**Crystals of space group P2/m that contain bismuth: formation energy and lattice parameter c**

Calculations with SevenNet-0+D3(BJ), performed in SevenNet, provide the formation energy and lattice parameter c of 6 crystals of space group P2/m that contain bismuth, which are shown in the table.

\begin{tabular}{lrr}
\hline
crystal & formation energy (eV/atom) & c (Å) \\
\hline
CsRbBi2F8 & -2.600 & 7.9180 \\
Bi4Te4SeS & -0.336 & 10.1867 \\
RbKBi2F8 & -2.620 & 7.5342 \\
BiSbTe3 & -0.198 & 10.3897 \\
BiSbTeSe2 & -0.290 & 9.8725 \\
Li6LaYBi4 & -0.750 & 8.0288 \\
\hline
\end{tabular}

In this set, BiSbTe3 stands at the top in lattice parameter c, with 10.3897 Å, and RbKBi2F8 at the bottom, with 7.5342 Å. A higher formation energy usually goes together with a larger lattice parameter c in this table. Not every pair follows this rule. With -0.290 eV/atom against -0.336 eV/atom, BiSbTeSe2 has a higher formation energy than Bi4Te4SeS, but its lattice parameter c is smaller: 9.8725 Å compared with 10.1867 Å. If the table is divided into the 3 crystals that contain tellurium and the others, the mean lattice parameter c of the two groups is 10.1496 Å and 7.8270 Å respectively.